The surface energy, density of states near the Fermi level and work function below are computed values. We got them with PBE in GPAW 26.7.0, for 14 films with (11-20) faces.

```
crystal          crystal structure    film  surface energy (J/m²)  DOS within 0.2 eV of the Fermi level (states/eV per atom)  work function (eV)
HfMoN2(11-20)                P-6m2   8.9 Å                  2.056                                                       0.46               4.000
MoN(11-20)                 WC type   5.7 Å                  1.851                                                       0.48               4.343
ScTaC2(11-20)                 R-3m   4.8 Å                  3.331                                                       0.49               3.894
CoAgAs4(11-20)                R-3m   6.3 Å                  0.368                                                       0.50               4.460
ZrTe(11-20)                WC type  15.2 Å                  1.056                                                       0.50               3.639
NbP(11-20)                 WC type  11.6 Å                  2.338                                                       0.54               4.026
ZnCo3Si5(11-20)               P3m1   7.6 Å                  1.539                                                       0.56               4.618
VWCN(11-20)                    R3m   4.6 Å                  2.377                                                       0.58               4.543
TiNiSi4(11-20)                R-3m   5.5 Å                  1.456                                                       0.59               4.655
Nb3VN4(11-20)                P-6m2   5.8 Å                  2.738                                                       0.72               3.975
CaZrSb2(11-20)                R-3m   6.3 Å                  0.887                                                       0.91               3.980
MnFeSe2(11-20)               P-3m1   7.6 Å                  0.574                                                       0.94               4.859
Re(11-20)                      hcp   6.9 Å                  3.287                                                       1.00               4.634
CaMg(11-20)                   R-3m  11.1 Å                  0.478                                                       1.01               2.751
```

For the density of states near the Fermi level, the two ends are CaMg(11-20) at 1.01 states/eV per atom and HfMoN2(11-20) at 0.46 states/eV per atom. Sort by the density of states near the Fermi level and look at the surface energy. It jumps around. No clear relation. Re(11-20) and CaMg(11-20) have nearly equal densities of states near the Fermi level, 1.00 states/eV per atom and 1.01 states/eV per atom. Their surface energies differ clearly, 3.287 J/m² and 0.478 J/m².